The table below lists the density and band gap of 11 crystals that contain sulfur, calculated with PBEsol in Quantum ESPRESSO.

| crystal | structure | density (g/cm³) | band gap (eV) |
|---|---|---|---|
| Hg6Te5S | P-4m2 | 7.835 | 0.000 |
| InAgS2 | R-3m | 6.221 | 0.000 |
| Cd2PbS3 | Cmmm | 6.002 | 0.000 |
| Mn4TeSeS2 | P-6m2 | 5.964 | 0.000 |
| Mg3Pb5SeS7 | R3m | 6.415 | 0.000 |
| GeSnSeS3 | Ima2 | 4.603 | 0.000 |
| MgHg5S6 | P3m1 | 6.756 | 0.000 |
| ZrTiS4 | P-4m2 | 3.939 | 0.179 |
| Zn6TeSe3S2 | P3m1 | 5.134 | 0.261 |
| CsTlP2S6 | Imm2 | 3.665 | 1.645 |
| MgIn2S4 | spinel | 4.087 | 1.731 |

At the top of the range for density is Hg6Te5S, with 7.835 g/cm³. At the bottom is CsTlP2S6, with 3.665 g/cm³. Crystals with a higher density tend to have a smaller band gap, although the trend is not perfect. Zn6TeSe3S2 and GeSnSeS3 go against this tendency. The density is higher for Zn6TeSe3S2 (5.134 g/cm³) than for GeSnSeS3 (4.603 g/cm³), whereas the band gap of Zn6TeSe3S2, 0.261 eV, is larger than that of GeSnSeS3, 0.000 eV.

As is usual for PBEsol, the calculated band gaps are likely to be smaller than measured ones.